For 7 crystals of space group R-3m, the table reports elastic constant C13, density and elastic constant C12 as obtained from calculations with PET-MAD-S 1.6. These calculations were carried out in UPET.

```
crystal  C13 (GPa)  density (g/cm³)  C12 (GPa)
NaN3            21              1.9       12.4
SrMgBr4         28              4.0       34.7
NaLi4F5         31              2.7       40.9
SrMgCl4         38              2.8       43.6
ZnPbS2          52              6.7       65.0
Tl2CS           57              9.8       59.7
SrMgF4          70              4.0       94.5
```

The elastic constant C13 ranges from 21 GPa for NaN3 to 70 GPa for SrMgF4. Where the elastic constant C13 is higher, the elastic constant C12 is usually higher as well. The trend does not hold for Tl2CS relative to ZnPbS2. The elastic constant C13 is higher for Tl2CS (57 GPa) than for ZnPbS2 (52 GPa). The elastic constant C12 of Tl2CS (59.7 GPa) is nonetheless lower than that of ZnPbS2 (65.0 GPa).